### Calculated transverse speed of sound, effective electron mass and Poisson's ratio for crystals of space group R-3

The table holds calculated transverse speed of sound, effective electron mass and Poisson's ratio for 11 crystals of space group R-3. All runs used PBEsol in VASP 6.6.1.

| crystal | transverse speed of sound (km/s) | electron mass (mₑ) | Poisson's ratio |
|---|---|---|---|
| LiNbCl6 | 1.942 | 1.463 | 0.2025 |
| RbAlC2O6 | 3.321 | 1.402 | 0.2709 |
| CsSbF6 | 1.249 | 0.867 | 0.2596 |
| Mg3SeO6 | 4.546 | 0.500 | 0.2541 |
| TaNbAg2O6 | 2.903 | 0.443 | 0.3428 |
| Sr6Li2SbAsO12 | 3.224 | 0.434 | 0.2745 |
| Al2O3 | 5.923 | 0.388 | 0.2281 |
| CaPbO3 | 2.594 | 0.343 | 0.3215 |
| ZnCd3Se8 | 1.872 | 0.263 | 0.3407 |
| GaInO3 | 3.287 | 0.181 | 0.3258 |
| CdSnO3 | 2.529 | 0.164 | 0.3578 |

LiNbCl6 has the largest effective electron mass here (1.463 mₑ), while CdSnO3 has the smallest (0.164 mₑ). On the whole, a larger effective electron mass mostly comes with a lower Poisson's ratio here. I note an exception in RbAlC2O6 and Al2O3. The effective electron mass is 1.402 mₑ for RbAlC2O6 and 0.388 mₑ for Al2O3, and the Poisson's ratio is 0.2709 and 0.2281, so the Poisson's ratio of RbAlC2O6 is higher.